Films with (001) faces: work function and surface energy

Using PBE as implemented in ABINIT, the work function and surface energy of 13 films with (001) faces were calculated. The results are shown below.

```
crystal       crystal structure    film  work function (eV)  surface energy (J/m²)
MoSi2(001)               I4/mmm  15.7 Å                4.47                    2.3
Te(001)                   Pm-3m   9.6 Å                4.43                    0.2
ScP(001)              rock salt  13.3 Å                4.40                    0.7
PtSi(001)                  Pnma   9.0 Å                4.80                    1.5
TaW2Si6(001)               Fmmm   6.9 Å                4.48                    2.2
Ta(001)                     bcc  10.0 Å                3.81                    2.5
V4GaS8(001)               F-43m   9.8 Å                5.07                    0.3
VO2(001)               P4_2/mnm   4.3 Å                4.92                    1.4
Sr(001)                     fcc  15.0 Å                2.49                    0.3
W2MoSi6(001)               C222  19.9 Å                4.28                    2.0
ZrC(001)              rock salt  11.8 Å                4.09                    1.6
WSi2(001)                I4/mmm  11.8 Å                4.49                    2.5
GaN(001)              rock salt  10.7 Å                4.69                    0.8
```

The surface energy does not follow the work function in any clear way here. The 5 crystals that contain silicon have a mean surface energy of 2.1 J/m², and the others one of 1.0 J/m². A similar work function does not mean a similar surface energy here: MoSi2(001) and Te(001) have work functions of 4.47 eV and 4.43 eV, but surface energies of 2.3 J/m² and 0.2 J/m².